The formation energy, density and volume per atom of crystals of space group Cm from calculation

For 8 crystals of space group Cm, the formation energy, density and volume per atom were computed with VASP 6.6.1 using PBEsol. The values are collected in the table below. The column for mean atomic mass stands apart from the others, being derived from the formula rather than calculated.

| crystal | formation energy (eV/atom) | mean atomic mass (u) | density (g/cm³) | volume per atom (Å³) |
|---|---|---|---|---|
| Li4VInO6 | −2.109 | 24.13 | 3.466 | 11.559 |
| Mg2HfGeO6 | −2.658 | 39.57 | 6.005 | 10.943 |
| Ga6PN5 | −0.444 | 43.28 | 5.697 | 12.614 |
| MgZnCd4O6 | −1.384 | 52.94 | 6.015 | 14.616 |
| HfVSiGe | −0.341 | 82.54 | 8.904 | 15.392 |
| Zr3Hf4TiO4 | −1.845 | 91.62 | 10.231 | 14.871 |
| ZrTa2PbSe8 | −0.605 | 107.67 | 6.389 | 27.986 |
| CdSnPbTeSe2 | −0.404 | 120.64 | 7.340 | 27.293 |

- Broadly speaking, formation energy and volume per atom move together: the crystals whose formation energy is higher mostly show a larger volume per atom.
- The tendency is not without exceptions. Thus Ga6PN5 has a higher formation energy than Zr3Hf4TiO4 (−0.444 eV/atom against −1.845 eV/atom), yet its volume per atom is smaller: 12.614 Å³ compared with 14.871 Å³.
- Of the crystals listed, HfVSiGe has the highest formation energy, at −0.341 eV/atom, and Mg2HfGeO6 the lowest, at −2.658 eV/atom.
- Taken together, the 4 crystals that contain oxygen reach a mean formation energy of −1.999 eV/atom. For the remaining crystals the mean is −0.449 eV/atom.